### Notes on films with (101) faces: electron affinity, ionisation energy and mean nearest-neighbour distance

The table below covers 15 films with (101) faces. Its columns give the electron affinity, ionisation energy and mean nearest-neighbour distance. None of these values was measured. They come from PBEsol calculations in the unnamed code.

| crystal | crystal structure | film | electron affinity (eV) | ionisation energy (eV) | mean nearest-neighbour distance (Å) |
|---|---|---|---|---|---|
| CaWO4(101) | I4_1/a | 9.5 Å | 1.84 | 6.14 | 1.88 |
| BeO(101) | P4_2/mnm | 4.6 Å | 1.87 | 7.21 | 1.52 |
| LaZnPO(101) | P4/nmm | 3.6 Å | 2.19 | 3.98 | 2.27 |
| LaNbO4(101) | I4_1/a | 4.9 Å | 2.54 | 6.90 | 1.92 |
| HfO2(101) | P4_2/nmc | 14.6 Å | 2.65 | 6.80 | 2.06 |
| ZrO2(101) | P4_2/nmc | 5.9 Å | 3.04 | 6.66 | 2.09 |
| BiVO4(101) | I4_1/a | 4.7 Å | 3.58 | 6.64 | 1.78 |
| TeO2(101) | P4_12_12 | 4.1 Å | 3.66 | 5.83 | 1.91 |
| SrCu2S2(101) | I4/mmm | 10.7 Å | 3.78 | 4.48 | 2.42 |
| SrAlGaSe4(101) | P4/nbm | 12.0 Å | 3.92 | 5.76 | 2.47 |
| ZrSO(101) | P4/nmm | 9.3 Å | 4.04 | 5.30 | 2.26 |
| ZnGa2S4(101) | I-42m | 18.6 Å | 4.41 | 6.27 | 2.26 |
| MgTaNbO6(101) | P-42_1m | 8.4 Å | 4.87 | 7.73 | 1.90 |
| GeO2(101) | – | 7 Å, O at the surface | 5.07 | 7.32 | 1.79 |
| Ge3S2O4(101) | – | 7 Å, S at the surface | 5.21 | 6.25 | 1.95 |

In this table, the mean nearest-neighbour distance and the electron affinity show no clear relation. Ge3S2O4(101) has the largest electron affinity in the table, at 5.21 eV. CaWO4(101) has the smallest electron affinity, at 1.84 eV.